### Crystals of space group P4/mmm: calculated Fermi velocities

For 6 crystals of space group P4/mmm, the Fermi velocities were calculated with rSCAN using Quantum ESPRESSO, and the values are given below. The crystal structures had been relaxed with PBEsol before these calculations were made. It should be kept in mind that the mean atomic mass is given by the formula alone.

| crystal | mean atomic mass (u) | mean Fermi velocity (×10⁵ m/s) |
|---|---|---|
| MnCo | 56.9 | 3.71 |
| MnFe3 | 55.6 | 2.94 |
| Al3Cu | 36.1 | 11.69 |
| NiSi | 43.4 | 5.25 |
| Mn2FeNi | 56.1 | 3.81 |
| Ti2CN | 30.4 | 6.56 |

Where the Fermi velocity is higher, the mean atomic mass is mostly lower. This tendency is not followed by MnCo and MnFe3. Although MnCo has the higher Fermi velocity (3.71 ×10⁵ m/s, compared with 2.94 ×10⁵ m/s for MnFe3), its mean atomic mass of 56.9 u is higher than the 55.6 u of MnFe3. The Fermi velocity ranges from 2.94 ×10⁵ m/s for MnFe3 to 11.69 ×10⁵ m/s for Al3Cu. Among the crystals, 3 contain manganese. Their mean Fermi velocity is 3.49 ×10⁵ m/s, against 7.83 ×10⁵ m/s for the remainder.